Results for films with (001) faces: band gap and electron affinity

Calculated band gap and electron affinity for 12 films with (001) faces are tabulated here. Method: PW91, program: SIESTA. Structures were relaxed beforehand with PBEsol.

| crystal | crystal structure | film | band gap (eV) | electron affinity (eV) |
|---|---|---|---|---|
| OsSe2(001) | Pa-3 | 8.9 Å | 0.26 | 4.52 |
| ScN(001) | rock salt | 4.5 Å | 0.46 | 2.62 |
| MnO2(001) | Pnma | 4.6 Å | 0.63 | 5.76 |
| Pb2P2S7(001) | C2 | 7.3 Å | 2.06 | 3.71 |
| K3SbS4(001) | I-43m | 15.3 Å | 2.19 | 3.34 |
| TiO2(001) | C2/m | 12.5 Å | 2.54 | 4.23 |
| HfSO(001) | P2_13 | 5.7 Å | 2.63 | 3.11 |
| YNbO4(001) | P2/c | 10.5 Å | 3.44 | 3.64 |
| HfO2(001) | P2_1/c | 10.3 Å | 3.79 | 3.13 |
| LiAlO2(001) | P4_12_12 | 7.8 Å | 3.85 | 2.54 |
| Al2Si2O7(001) | – | 9 Å, Al at the surface | 4.85 | 2.14 |
| NaClO4(001) | Cmcm | 7.1 Å | 5.81 | 1.59 |

The electron affinity spans 1.59 eV (NaClO4(001)) to 5.76 eV (MnO2(001)). Where the electron affinity is larger, the band gap is smaller in most cases. Not every pair follows this. For TiO2(001) the electron affinity is 4.23 eV, for ScN(001) it is 2.62 eV, yet the band gap of TiO2(001), at 2.54 eV, is larger than the 0.46 eV of ScN(001).